### Maximum atomic spin moments across a set of crystals of space group P4/mmm

Calculated values of maximum atomic spin moments for 6 crystals of space group P4/mmm are collected in the table. The calculations used LDA in VASP. The crystal structures were relaxed beforehand with another method, PBEsol. Unlike the other columns, the mean atomic mass comes from the formula, not from the calculations.

```
crystal   max. spin moment of an atom (μB)  mean atomic mass (u)
Ni2Cu2N                                0.1                 51.70
Fe6CoGe                                2.3                 58.33
Fe6CoNi5                               2.4                 57.29
Fe4Co3Rh                               2.7                 62.89
Fe6CoPt5                               2.7                114.12
Fe6CoPd5                               2.8                 77.18
```

Crystals with a larger maximum atomic spin moment mostly have a higher mean atomic mass as well, though not without exceptions. Fe6CoNi5 runs against this: its maximum atomic spin moment is larger than that of Fe6CoGe (2.4 μB against 2.3 μB), yet its mean atomic mass, 57.29 u, is lower than the 58.33 u of Fe6CoGe. Down the group, the maximum atomic spin moment shows no steady trend: Fe6CoNi5 2.4 μB, Fe6CoPd5 2.8 μB, Fe6CoPt5 2.7 μB.